### Calculated minimum direct gap and mean nearest-neighbour distance of crystals of space group R3m

Calculated minimum direct gap and mean nearest-neighbour distance are tabulated for 10 crystals of space group R3m. Calculations were done with PBEsol in SIESTA. The mean atomic mass column is fixed by composition and is not a result of the calculations.

```
crystal       minimum direct gap (eV)  mean atomic mass (u)  mean nearest-neighbour distance (Å)
CaHfO2F2                          4.6                    48                                 2.14
Si3Ge2                            1.0                    46                                 2.39
Ga5As4P                           0.6                    68                                 2.44
Al2GaIn2As5                       0.2                    73                                 2.50
Zn4Te3Se                          0.7                    90                                 2.58
Mg2Zn3Te3Se2                      0.8                    79                                 2.61
HfZnSb2                           1.1                   122                                 2.69
Cd2TeSe                           0.2                   108                                 2.70
Mg4Te3Se                          2.0                    70                                 2.72
Cd4Te3Se                          0.4                   114                                 2.75
```

The mean nearest-neighbour distance ranges from 2.14 Å for CaHfO2F2 to 2.75 Å for Cd4Te3Se. A tendency is seen: as the mean nearest-neighbour distance rises, the mean atomic mass mostly rises with it. The trend is not followed by Mg4Te3Se and Zn4Te3Se. The mean nearest-neighbour distance of Mg4Te3Se is larger (2.72 Å, against 2.58 Å for Zn4Te3Se), while the mean atomic mass of Mg4Te3Se, at 70 u, is lower than the 90 u of Zn4Te3Se. The mean nearest-neighbour distance of Cd2TeSe (2.70 Å) is close to that of Mg4Te3Se (2.72 Å). Their mean atomic mass, however, is 108 u and 70 u respectively.